Here we look at 14 point defects in crystals that contain silicon. Their change in volume per atom, distance to the site's neighbours and substitution energy were calculated with SevenNet-l3i5 in SevenNet 0.13.0 and are given in the table.

```
crystal     crystal structure                                                                 defect  change in volume (%)  mean distance to neighbours (Å)  substitution energy (eV)
Si3C                      R3m                                              P-doped, cell of 28 atoms                 -0.09                             1.83                    -0.298
Si3Ge3N8                 P31c                                             Al-doped, cell of 28 atoms                  0.53                             1.86                    -1.291
Si2N2O                 Cmc2_1                                             Ga-doped, cell of 30 atoms                  2.38                             1.88                     3.416
SiC                  wurtzite  Al-doped, −0.75% biaxial strain in the (0001) plane, cell of 36 atoms                  0.15                             1.98                     0.687
SiGe3O8                   R-3                                             Ga-doped, cell of 24 atoms                  1.94                             2.04                     0.499
SiO2                       C2                                              F-doped, cell of 24 atoms                  0.53                             2.08                     2.216
Zr2TiSiO8               I-4m2                                             Bi-doped, cell of 48 atoms                  1.49                             2.12                     7.845
Si                   I4_1/amd                                             Mn-doped, cell of 32 atoms                 -1.09                             2.46                    -0.087
Ni2Si3               P6_3/mmc                                             Al-doped, cell of 30 atoms                  2.38                             2.51                     1.667
NbNiSi           half-Heusler                                             Pt-doped, cell of 24 atoms                  1.60                             2.54                    -0.785
ZnCu2SiSe4                I-4                                             Au-doped, cell of 32 atoms                  0.82                             2.58                     1.613
ZrHfSi2S2                P4mm                                             Ti-doped, cell of 24 atoms                 -1.39                             2.71                     0.654
SrAl2Si2                P-3m1                                             In-doped, cell of 30 atoms                  2.19                             2.76                     0.834
HfTiSi4                  C2/m                                             Sc-doped, cell of 36 atoms                  0.13                             2.77                     0.097
```

The largest distance to the site's neighbours belongs to Sc-doped HfTiSi4 (2.77 Å). The smallest distance to the site's neighbours belongs to P-doped Si3C (1.83 Å). The distance to the site's neighbours does not follow the substitution energy in any obvious direction for this set. Among the crystals that contain oxygen, 4 in all, the mean distance to the site's neighbours is 2.03 Å, while the remaining crystals average 2.40 Å.

The defects considered here are neutral, with energies given for atoms exchanged with the pure elements.